The table lists the minimum direct gap, ionisation energy, mean nearest-neighbour distance and surface energy of 6 films with (11-20) faces. All values were calculated with PBEsol in VASP 6.6.1.

```
crystal,crystal structure,film,minimum direct gap (eV),ionisation energy (eV),mean nearest-neighbour distance (Å),surface energy (J/m²)
NaSnN(11-20),P6_3mc,10.0 Å,0.72,3.486,2.19,0.88
ZrSiC2(11-20),P6_3mc,6.7 Å,0.85,3.654,1.90,1.52
BaZrS3(11-20),P3m1,8.9 Å,1.72,4.391,2.56,0.22
Al2AsP(11-20),R3m,5.9 Å,0.26,5.466,2.37,0.94
MgZnHgTe3(11-20),P3m1,4.5 Å,2.04,5.480,2.65,0.23
MgZnCdO3(11-20),P3m1,10.0 Å,1.18,5.642,1.97,0.93
```

There is a trend. A higher surface energy tends to go with a smaller minimum direct gap. The trend fails for ZrSiC2(11-20) and NaSnN(11-20). Their surface energy values are 1.52 J/m² and 0.88 J/m². Their minimum direct gap values are 0.85 eV and 0.72 eV. The minimum direct gap of ZrSiC2(11-20) is larger, although its surface energy is higher. Compare Al2AsP(11-20) with MgZnCdO3(11-20). The surface energy is almost equal, 0.94 J/m² and 0.93 J/m². But the minimum direct gap is 0.26 eV for Al2AsP(11-20) and 1.18 eV for MgZnCdO3(11-20). The minimum direct gap ranges from 0.26 eV for Al2AsP(11-20) to 2.04 eV for MgZnHgTe3(11-20).